Refractive index, band gap and maximum zone-centre phonon frequency without LO shift of crystals that contain aluminium

The refractive index, band gap and maximum zone-centre phonon frequency without LO shift given here for 7 crystals that contain aluminium came from PBE+D3(BJ) calculations run in VASP.

| crystal | structure | long-wavelength refractive index | band gap (eV) | max. phonon at Γ, no LO shift (cm⁻¹) |
|---|---|---|---|---|
| LiAlBr4 | Cmmm | 2.0 | 2.395 | 356.32 |
| AlPS4 | P-42c | 2.2 | 2.419 | 582.85 |
| AlPS4 | P222 | 2.1 | 2.506 | 585.70 |
| AlBiO3 | P4mm | 2.4 | 1.960 | 674.07 |
| AlClO | Pmmn | 1.8 | 5.784 | 794.30 |
| AlB2PN2 | Cm | 2.4 | 0.613 | 1379.48 |
| AlHO2 | Pnma | 1.8 | 5.869 | 2814.28 |

In most pairs of crystals, the one with the larger band gap had the lower refractive index. Not every pair followed it. AlPS4 (P-42c) had a larger band gap than LiAlBr4 (2.419 eV against 2.395 eV), but a refractive index of 2.2, which was higher than the 2.0 of LiAlBr4. Of the crystals in the table, 3 contain phosphorus. Their mean refractive index was 2.2, against 2.0 for the others.

Band gaps calculated with PBE+D3(BJ) are usually smaller than measured ones.